Comparing density, bulk modulus and Debye temperature across crystals that contain nitrogen

All of the numbers in the following table come from calculations with PET-OMAD-S, run in UPET. They give the density, bulk modulus and Debye temperature of 9 crystals that contain nitrogen.

| crystal | structure | density (g/cm³) | bulk modulus (GPa) | elastic Debye temperature (K) |
|---|---|---|---|---|
| TaWMoN3 | P3m1 | 13.6 | 336.2 | 504.6 |
| TaVN2 | P-6m2 | 11.3 | 311.2 | 678.2 |
| Ta2Nb2VN5 | C2/m | 10.9 | 301.5 | 502.5 |
| ZrHf3TiN5 | Imm2 | 11.2 | 245.6 | 533.8 |
| Zr8TeSe3N8 | Imm2 | 6.5 | 150.2 | 451.7 |
| Al4P3N | Pm-3m | 3.1 | 136.6 | 615.9 |
| Al4SbP2N | P-4m2 | 3.4 | 88.9 | 408.9 |
| Ga3SbPN | P3m1 | 5.4 | 76.1 | 269.2 |
| SrCa3Br2N2 | Pm | 3.9 | 55.3 | 360.8 |

- The density and the bulk modulus generally go up together here: where the density is higher, the bulk modulus is usually higher too.
- The comparison of Ga3SbPN with Al4P3N goes against the trend. Although Ga3SbPN has the higher density of the two, 5.4 g/cm³ rather than 3.1 g/cm³, its bulk modulus is lower: 76.1 GPa against 136.6 GPa.
- Averaged over the 3 crystals that contain tantalum, the bulk modulus is 316.3 GPa. For all the other crystals, the average is 125.4 GPa.
- If we sort the table by bulk modulus, TaWMoN3 comes out on top with 336.2 GPa, and SrCa3Br2N2 sits at the bottom with 55.3 GPa.

We should add that calculations alone do not show whether all of these crystals can be made. Several of them are so far purely theoretical.